### Point defects in crystals that contain silicon: defect formation energy, outward shift of the neighbours and maximum shift of a host atom

For this report I calculated the defect formation energy, outward shift of the neighbours and maximum shift of a host atom of 15 point defects in crystals that contain silicon, using PBE in VASP 6.6.1, and the results are gathered in the table below.

```
crystal     crystal structure                                               defect  defect formation energy (eV)  mean outward shift of neighbours (Å)  max. shift of a host atom (Å)
Si3Ge3N8                 R-3m  N vacancy (next to 3 Ge and 1 Si), cell of 27 atoms                           3.3                                 0.004                           0.03
Zr2TiPtSi4                 Pm          Zr vacancy (14-fold site), cell of 31 atoms                           3.2                                -0.037                           0.38
Si7C                    P-43m                          C vacancy, cell of 31 atoms                           3.3                                 0.133                           0.13
ZnCo3Si5                 P3m1                  Si-on-Zn antisite, cell of 36 atoms                          -1.0                                -0.044                           0.11
V6PtSi                   Pm-3                         Si vacancy, cell of 31 atoms                           4.2                                 0.047                           0.06
PdPtSi           half-Heusler                  Si-on-Pt antisite, cell of 24 atoms                           2.2                                 0.038                           0.04
Pt2Si3               P6_3/mmc           Si vacancy (4-fold site), cell of 29 atoms                           0.7                                 0.055                           0.12
Si2GeC                    R3m                  Si-on-Ge antisite, cell of 28 atoms                          -0.3                                -0.038                           0.04
WSiGe                    I4mm                  Si-on-Ge antisite, cell of 27 atoms                          -0.6                                -0.028                           0.04
Pd6Si2Ge                  P-6   Si-on-Pd antisite (11-fold site), cell of 27 atoms                           1.9                                -0.030                           0.45
ZrHfSi2O8               I-4m2           Si vacancy (site 2 of 2), cell of 35 atoms                          14.7                                 0.076                           0.10
TaW2Si6                  Fmmm                          W vacancy, cell of 26 atoms                           3.7                                -0.034                           0.06
YTaSi2O8                I-4m2            O vacancy (site 1 of 2), cell of 35 atoms                           5.5                                -0.164                           0.17
CoNi3Si8                 Cmmm    Si-on-Ni antisite (site 1 of 2), cell of 24 atoms                           3.0                                 0.081                           0.09
MoSiGe                   I4mm                  Mo-on-Si antisite, cell of 27 atoms                           3.1                                 0.009                           0.02
```

No clear trend links the outward shift of the neighbours to the defect formation energy in this set of results. The outward shift of the neighbours ranges from -0.164 Å for the O vacancy in YTaSi2O8 up to 0.133 Å for the C vacancy in Si7C.